## Table of mean nearest-neighbour distance, electron affinity and minimum direct gap for films with (010) faces

For 15 films with (010) faces we computed the mean nearest-neighbour distance, electron affinity and minimum direct gap with PBEsol in the unnamed code, and the results are collected in the table.

<table>
<tr><th>crystal</th><th>crystal structure</th><th>film</th><th>mean nearest-neighbour distance (Å)</th><th>electron affinity (eV)</th><th>minimum direct gap (eV)</th></tr>
<tr><td>TaNbO5(010)</td><td>P2_1/m</td><td>9.6 Å</td><td>1.88</td><td>4.09</td><td>2.1</td></tr>
<tr><td>SrN6(010)</td><td>Fddd</td><td>14.4 Å</td><td>1.38</td><td>2.30</td><td>3.5</td></tr>
<tr><td>RbTlTe(010)</td><td>Pnma</td><td>10.2 Å</td><td>3.24</td><td>2.50</td><td>1.3</td></tr>
<tr><td>Mg2Zn2CdTe5(010)</td><td>Imm2</td><td>6.7 Å</td><td>2.68</td><td>3.65</td><td>1.9</td></tr>
<tr><td>GeTe2O6(010)</td><td>P2_1/c</td><td>13.8 Å</td><td>1.89</td><td>4.22</td><td>2.6</td></tr>
<tr><td>Li3Al2GaO6(010)</td><td>C2/m</td><td>12.8 Å</td><td>1.91</td><td>2.53</td><td>3.5</td></tr>
<tr><td>Al2GaAsP2(010)</td><td>Imm2</td><td>5.9 Å</td><td>2.37</td><td>5.17</td><td>0.6</td></tr>
<tr><td>Bi2Sb2Te5S(010)</td><td>Cm</td><td>4.3 Å</td><td>2.71</td><td>3.54</td><td>1.3</td></tr>
<tr><td>Zn4CdTeSe4(010)</td><td>Imm2</td><td>4.1 Å</td><td>2.41</td><td>3.46</td><td>1.5</td></tr>
<tr><td>SrS3(010)</td><td>Aea2</td><td>4.0 Å</td><td>2.30</td><td>3.28</td><td>1.5</td></tr>
<tr><td>Mg2CdSe3(010)</td><td>Cc</td><td>12.7 Å</td><td>2.55</td><td>4.07</td><td>2.1</td></tr>
<tr><td>Sc4AlInN6(010)</td><td>C2/m</td><td>9.4 Å</td><td>2.06</td><td>2.62</td><td>1.0</td></tr>
<tr><td>AlIn2Cu3O6(010)</td><td>C2/m</td><td>4.7 Å</td><td>1.86</td><td>3.95</td><td>0.5</td></tr>
<tr><td>Sn2S3(010)</td><td>Pnma</td><td>5.7 Å</td><td>2.44</td><td>4.33</td><td>1.6</td></tr>
<tr><td>Y2ScGaN4(010)</td><td>Cm</td><td>6.5 Å</td><td>2.01</td><td>1.99</td><td>1.2</td></tr>
</table>

Al2GaAsP2(010) has the largest electron affinity in the table, at 5.17 eV, and Y2ScGaN4(010) has the smallest electron affinity, at 1.99 eV. Knowing the mean nearest-neighbour distance of a crystal in this table tells you little about its electron affinity. The mean electron affinity is 2.30 eV among the 3 crystals that contain nitrogen and 3.73 eV among the rest.